Here are calculated values for 7 films with (10-11) faces, covering mean nearest-neighbour distance and maximum atomic spin moment, obtained with r2SCAN using the unnamed plane-wave code.

| crystal | crystal structure | film | mean nearest-neighbour distance (Å) | max. spin moment of an atom (μB) |
|---|---|---|---|---|
| FeSn(10-11) | P6/mmm | 11.5 Å | 2.61 | 2.898 |
| Ni(10-11) | R-3m | 10.5 Å | 2.42 | 0.915 |
| Zr13Ti2O10(10-11) | – | 12 Å, Ti at the surface | 2.17 | 0.425 |
| TiFeO3(10-11) | R-3 | 8.3 Å | 1.87 | 3.419 |
| TiNiO3(10-11) | R-3 | 8.4 Å | 1.86 | 1.627 |
| CoAs2O6(10-11) | P-31m | 9.1 Å | 1.82 | 2.674 |
| Mn2ZnO6(10-11) | P-31m | 11.9 Å | 1.80 | 2.430 |

Looking at the maximum atomic spin moment, the extremes are TiFeO3(10-11) at 3.419 μB and Zr13Ti2O10(10-11) at 0.425 μB. Sorting by maximum atomic spin moment tells little about the mean nearest-neighbour distance here, as the two do not appear to be related.